Values of mean nearest-neighbour distance and net spin moment per atom for 9 crystals of four elements are given below. They were calculated with VASP at the PBEsol level. The mean atomic mass is not a calculated result. It follows from the formula.

```
crystal            mean nearest-neighbour distance (Å)  mean atomic mass (u)  net moment per atom (μB)
LiMnTeSe (Cm)                                   2.5061                 67.11                     0.000
BaNi2N2O8 (R-3)                                 1.5880                 31.59                     0.000
NbV2MoS6 (R3)                                   2.3442                 48.31                     0.051
Zr2NbVO8 (Cmm2)                                 1.9973                 37.86                     0.167
CaY2FeO6 (R-3)                                  1.9935                 36.97                     0.200
Sr2NiMoO6 (I4/m)                                2.0585                 42.59                     0.200
Cr2CdSiO6 (P-3m1)                               1.8690                 34.05                     0.413
CrFeCu4Ge2 (R-3m)                               2.5091                 63.41                     0.798
CoNiPdPt (P4mm)                                 2.6016                104.78                     0.816
```

In most cases, the crystal with the higher mean atomic mass also has the larger mean nearest-neighbour distance. Compare LiMnTeSe with CrFeCu4Ge2. The mean atomic mass is 67.11 u for LiMnTeSe and 63.41 u for CrFeCu4Ge2. The mean nearest-neighbour distance is 2.5061 Å for LiMnTeSe and 2.5091 Å for CrFeCu4Ge2, so LiMnTeSe has the smaller mean nearest-neighbour distance despite its higher mean atomic mass.